**Summary: mean nearest-neighbour distance, elastic constant C12 and elastic constant C33 of crystals of three elements**

I calculated the mean nearest-neighbour distance, elastic constant C12 and elastic constant C33 of 10 crystals of three elements with PET-MAD-S 1.6+D3(BJ), using UPET, and the values are collected below.

```
crystal,structure,mean nearest-neighbour distance (Å),C12 (GPa),C33 (GPa)
LiSbBr4,R-3m,2.8284,20.39,60.0
Al3Sb2As,P3m1,2.5564,36.41,115.8
ScAl2F9,P4/mmm,1.8424,27.97,298.6
K5CuS3,P-62m,2.7601,27.89,30.3
Sc2GaN3,P-3m1,2.1789,138.39,439.8
Rb5PF2,P4/mmm,2.8335,7.65,23.3
Mg2BrCl3,P3m1,2.5296,18.33,30.7
ScInS2,R-3m,2.7262,23.97,110.6
YScN2,P4/nmm,2.2353,75.73,352.1
InSbSe3,R3m,2.7629,43.51,49.0
```

The mean nearest-neighbour distance ranges from 1.8424 Å for ScAl2F9 to 2.8335 Å for Rb5PF2. As a tendency, the crystals whose mean nearest-neighbour distance is larger have a lower elastic constant C33. LiSbBr4 and K5CuS3 go against this. LiSbBr4 has the larger mean nearest-neighbour distance of the two (2.8284 Å against 2.7601 Å), but its elastic constant C33 of 60.0 GPa is higher than the 30.3 GPa of K5CuS3.